# Calculated density of states near the Fermi level and lattice parameter a of crystals of the CsCl type

This table covers 15 crystals of the CsCl type. The columns give density of states near the Fermi level and lattice parameter a, calculated with r2SCAN in GPAW. The mean atomic mass follows directly from the formula. It was not calculated.

\begin{tabular}{lrrr}
\hline
crystal & mean atomic mass (u) & DOS within 0.2 eV of the Fermi level (states/eV per atom) & a (Å) \\
\hline
NiO & 37 & 1.016 & 2.59 \\
VCo & 55 & 0.497 & 2.90 \\
LiCd & 60 & 0.293 & 3.29 \\
ZnCo & 62 & 1.542 & 2.86 \\
CdO & 64 & 0.247 & 2.89 \\
CoPd & 83 & 0.788 & 3.02 \\
HgO & 108 & 0.428 & 2.99 \\
MgPt & 110 & 0.464 & 3.14 \\
AlAu & 112 & 0.312 & 3.19 \\
FePt & 125 & 1.097 & 3.06 \\
LaTe & 133 & 0.986 & 3.94 \\
NbW & 138 & 0.611 & 3.23 \\
LuPd & 141 & 0.512 & 3.42 \\
PbSe & 143 & 0.368 & 3.76 \\
ZrPt & 143 & 0.968 & 3.34 \\
\hline
\end{tabular}

Crystals with a larger lattice parameter a mostly have a higher mean atomic mass as well. LiCd does not follow this. Its lattice parameter a is larger than that of HgO, 3.29 Å against 2.99 Å. Yet its mean atomic mass is lower: 60 u against 108 u.